Silver vacancies: maximum shift of a host atom and outward shift of the neighbours

The data set covers 9 silver vacancies. Their maximum shift of a host atom and outward shift of the neighbours are computed values, from EAM calculations run in LAMMPS 22 Jul 2025.

```
crystal	crystal structure	defect	max. shift of a host atom (Å)	mean outward shift of neighbours (Å)
Ag	hcp	Ag vacancy, cell of 35 atoms	0.013	-0.010
Al6Ag	C2/m	Ag vacancy, cell of 27 atoms	0.104	-0.079
Ag3Au	P-6m2	Ag vacancy (next to 9 Ag and 3 Au), cell of 35 atoms	0.037	-0.035
AlAg	Pmmn	Ag vacancy, −1.2% biaxial strain in the (010) plane, cell of 31 atoms	0.114	-0.066
Ag5Au3	P-6m2	Ag vacancy (site 1 of 3), cell of 23 atoms	0.042	-0.037
AgAu	R-3m	Ag vacancy, cell of 31 atoms	0.057	-0.043
AlAg3	Cu3Au type	Ag vacancy, cell of 31 atoms	0.050	-0.047
Ag2Au	Cm	Ag vacancy (site 2 of 8), cell of 35 atoms	0.087	-0.031
AgPt3	Cmmm	Ag vacancy, +0.5% biaxial strain in the (110) plane, cell of 31 atoms	0.090	-0.082
```

On the whole, outward shift of the neighbours and maximum shift of a host atom move in opposite directions: where the outward shift of the neighbours is larger, the maximum shift of a host atom tends to be smaller. The trend does not hold for the Ag vacancy in AlAg and the Ag vacancy in AgPt3. Although the Ag vacancy in AlAg has the larger outward shift of the neighbours of the two (-0.066 Å versus -0.082 Å), its maximum shift of a host atom of 0.114 Å is larger than that of the Ag vacancy in AgPt3 (0.090 Å). The values of outward shift of the neighbours span from -0.082 Å (the Ag vacancy in AgPt3) up to -0.010 Å (the Ag vacancy in Ag).